What we had here were 6 crystals of three elements, and for each of them we calculated the density, volume per atom and band gap with RPBE, using Quantum ESPRESSO.

```
crystal	density (g/cm³)	volume per atom (Å³)	band gap (eV)
V4CN3 (Pm-3m)	6.010	8.903	0.0
AlCuRu (half-Heusler)	6.832	15.523	0.0
Zn2CuAu (Heusler)	10.731	15.136	0.0
GaInN2 (P3m1)	6.242	14.137	0.2
ScAlN2 (R-3m)	4.091	10.142	0.9
Mn3GaN (Pm-3m)	7.525	10.970	0.0
```

- We saw density run against band gap in the main, so that a larger band gap usually went with a lower density.
- An exception we marked was GaInN2. Its band gap of 0.2 eV was larger than the 0.0 eV of V4CN3, but its density of 6.242 g/cm³ came out higher than the 6.010 g/cm³ of V4CN3.
- Of all the crystals, Zn2CuAu had the highest density, 10.731 g/cm³, and ScAlN2 had the lowest density, 4.091 g/cm³.